Using SIESTA 5.4.2 with PBE, effective electron mass and band gap were calculated for 11 crystals that contain phosphorus. The table gives the results. Structures used here were first relaxed at the PBEsol level. Mean atomic masses come from the formulas, not from the calculations.

\begin{tabular}{lrrrr}
\hline
crystal & structure & mean atomic mass (u) & electron mass (mₑ) & band gap (eV) \\
\hline
AlIn4As3P2 & C2 & 77.30 & 0.05 & 0.64 \\
SrIn2P2 & P6\_3/mmc & 75.84 & 0.07 & 0.41 \\
Ga3In3SbP5 & P31m & 69.19 & 0.09 & 0.91 \\
AlInP2 & F-43m & 50.94 & 0.29 & 1.29 \\
ZnPdP4 & Pc & 49.28 & 0.29 & 0.50 \\
Al6GaP7 & R3m & 32.03 & 0.33 & 1.47 \\
Ca3AsPO8 & R3m & 27.24 & 0.51 & 4.35 \\
Mg3P2 & Pn-3m & 26.97 & 0.30 & 1.06 \\
Al5B2P7 & Imm2 & 26.67 & 0.35 & 0.87 \\
LiZnPO4 & Pnma & 23.90 & 0.45 & 4.43 \\
NaPH4O5 & P2\_1/m & 12.54 & 0.52 & 5.55 \\
\hline
\end{tabular}

The effective electron mass ranges from 0.05 mₑ for AlIn4As3P2 to 0.52 mₑ for NaPH4O5. Broadly, where the effective electron mass is larger, the mean atomic mass is lower. Compare Ca3AsPO8 with Al5B2P7. The effective electron mass of Ca3AsPO8 is 0.51 mₑ, that of Al5B2P7 0.35 mₑ, and yet the mean atomic mass of Ca3AsPO8 (27.24 u) is higher than that of Al5B2P7 (26.67 u). The 3 crystals that contain oxygen have a mean effective electron mass of 0.49 mₑ. The others average 0.22 mₑ. Not all of these crystals are known to be makeable. The calculations do not tell, and some exist only on paper.